### Properties of crystals that contain thallium: density, formation energy and volume per atom

Using SIESTA 5.4.2, the density, formation energy and volume per atom of 14 crystals that contain thallium were calculated with PBEsol. The results are tabulated below. No calculation is involved in the mean atomic mass, which is fixed by the formula.

```
crystal            structure  mean atomic mass (u)  density (g/cm³)  formation energy (eV/atom)  volume per atom (Å³)
ScTlCu2O4              P-3m1                  55.1              6.6                      −1.498                  13.9
Mg10InTl                  C2                  46.9              3.4                      −0.049                  22.6
ZnTlGe                P6_3mc                 114.1              7.7                       0.291                  24.5
GaTlAsP                 Pmm2                  95.0              6.3                      −0.048                  25.2
LuYTl6                P4/mmm                 186.3             12.1                      −0.235                  25.5
Mg4TlSb                 R-3m                  70.6              4.5                      −0.137                  26.2
TlSbPBr                  R3m                 109.3              6.5                      −0.321                  28.0
TlAgTe2                I-4m2                 141.9              8.2                       0.007                  28.8
TaNbTl6Se8             P-43m                 133.2              7.4                      −0.566                  30.0
NaLi2TlTe3            P4/mmm                  89.1              4.7                      −0.497                  31.7
CsTlCl3                Fm-3m                  88.7              4.5                      −1.593                  33.1
SrTl               CsCl type                 146.0              7.3                      −0.551                  33.1
CaTlBi          half-Heusler                 151.1              7.4                      −0.309                  34.1
TlPbBr3     cubic perovskite                 130.3              5.5                      −0.945                  39.7
```

At the top of the range in density stands LuYTl6 with 12.1 g/cm³. At the bottom stands Mg10InTl with 3.4 g/cm³. Crystals with a higher density mostly have a higher mean atomic mass as well. An exception is seen for ScTlCu2O4 and NaLi2TlTe3: ScTlCu2O4 has the higher density of the two (6.6 g/cm³ against 4.7 g/cm³), yet its mean atomic mass is lower (55.1 u against 89.1 u). The heavier atoms of NaLi2TlTe3 are outweighed by the room they take up, with a volume per atom of 31.7 Å³ against 13.9 Å³ for ScTlCu2O4. As density is mean atomic mass over volume per atom, NaLi2TlTe3 is the less dense of the two.